Below are density and mean nearest-neighbour distance of 6 crystals of space group I4/mmm that contain sulfur, calculated with rSCAN using VASP. The mean atomic mass needs no calculation, just the formula.

\begin{tabular}{lrrr}
\hline
crystal & density (g/cm³) & mean nearest-neighbour distance (Å) & mean atomic mass (u) \\
\hline
Pb3Te2S & 7.8 & 3.070 & 151.5 \\
Pb5SeS4 & 7.7 & 2.967 & 124.3 \\
Sn3Te2S & 6.0 & 2.989 & 107.2 \\
Sn5SeS4 & 5.3 & 2.866 & 80.1 \\
Cd5SeS4 & 6.1 & 2.710 & 76.9 \\
Sc2SO2 & 3.6 & 2.257 & 30.8 \\
\hline
\end{tabular}

The mean atomic mass and the mean nearest-neighbour distance tend to move together: higher mean atomic mass, larger mean nearest-neighbour distance. Pb5SeS4 and Sn3Te2S go against this: Pb5SeS4 has the higher mean atomic mass (124.3 u vs 107.2 u), yet its mean nearest-neighbour distance is smaller (2.967 Å vs 2.989 Å).